The table lists 8 crystals of four elements. For each crystal it gives the volume per atom, density and formation energy. All values were calculated with PBE in GPAW.

```
crystal             volume per atom (Å³)  density (g/cm³)  formation energy (eV/atom)
In2Ag3Au3Sn (P3m1)                 23.32             10.0                      -0.048
Li3Be4AgP4 (I4mm)                  13.52              3.0                      -0.466
GaIn4CuS8 (F-43m)                  21.87              4.6                      -0.545
Li2ZnCd4Au (R3m)                   18.49              8.1                      -0.199
MnFeNi9Pd (P4mm)                   11.56              8.9                      -0.055
CdCu2SnO4 (C2/m)                   14.45              6.1                      -1.010
Na3Tl2Ag3Se4 (Cm)                  27.99              5.5                      -0.509
Cd4TeSe2S (P2/m)                   25.16              6.3                      -0.420
```

In2Ag3Au3Sn has the highest formation energy in the table, at -0.048 eV/atom. CdCu2SnO4 has the lowest, at -1.010 eV/atom. The density mostly grows with the formation energy. A few crystals may break this pattern. An exception: Li3Be4AgP4 has a formation energy of -0.466 eV/atom, above the -1.010 eV/atom of CdCu2SnO4. Its density, 3.0 g/cm³, is lower than the 6.1 g/cm³ of CdCu2SnO4.